We list 8 crystals of space group P-6m2 in the table below. Each row shows the maximum zone-centre phonon frequency without LO shift, minimum optical phonon frequency and mean nearest-neighbour distance of one crystal. These values were computed with SevenNet-0 in SevenNet.

| crystal | max. phonon at Γ, no LO shift (cm⁻¹) | min. optical phonon at Γ (cm⁻¹) | mean nearest-neighbour distance (Å) |
|---|---|---|---|
| Zr3Hf | 101.2 | 40.2 | 3.190 |
| Hf2V | 129.8 | −79.1 | 2.829 |
| TaPt6Mo | 138.1 | 44.6 | 2.780 |
| ZrTaSe2 | 244.0 | 38.8 | 2.655 |
| Co4SnP | 307.0 | −140.2 | 2.382 |
| TaInO2 | 608.0 | 22.1 | 2.253 |
| W2CO | 728.1 | −276.0 | 2.235 |
| RbHgCO3F | 1388.1 | −210.0 | 1.844 |

The table shows a tendency. The mean nearest-neighbour distance mostly grows with the minimum optical phonon frequency. ZrTaSe2 and Hf2V form an exception. ZrTaSe2 has the higher minimum optical phonon frequency of the two, with 38.8 cm⁻¹ against −79.1 cm⁻¹. Its mean nearest-neighbour distance, however, is smaller, with 2.655 Å against 2.829 Å. Of the crystals in the table, 3 contain tantalum. For these, the minimum optical phonon frequency averages 35.2 cm⁻¹. For the rest, it averages −133.0 cm⁻¹. Among these crystals, the minimum optical phonon frequency is highest for TaPt6Mo (44.6 cm⁻¹). It is lowest for W2CO (−276.0 cm⁻¹). A negative number in the phonon table does not describe a real vibration. It stands for an imaginary frequency. An imaginary frequency indicates that this form of the structure is not stable.